**Crystals of space group I4mm that contain oxygen: calculated lattice parameter a and minimum direct gap**

We begin with a table of 7 crystals of space group I4mm that contain oxygen. It shows the lattice parameter a and minimum direct gap of each crystal, calculated in VASP 6.6.1 with SCAN.

```
crystal	a (Å)	minimum direct gap (eV)
ZrWO5	5.3005	1.751
WSnO5	5.2769	2.745
TiWO5	5.1342	1.016
LaYMgO4	3.8218	3.311
LaMgAlO4	3.8150	3.480
LaLuMgO4	3.8081	3.447
LaMgScO4	3.8014	3.354
```

In most cases, a crystal whose minimum direct gap is larger has a lattice parameter a that is smaller. Not every crystal fits this picture. For LaMgAlO4 the minimum direct gap is 3.480 eV, which is larger than the 3.354 eV of LaMgScO4, but for LaMgScO4 the lattice parameter a is 3.8014 Å, and that of LaMgAlO4, 3.8150 Å, is larger. If we separate the 4 crystals that contain lanthanum from the rest, we find an average lattice parameter a of 3.8116 Å for this group and 5.2372 Å for the remaining crystals.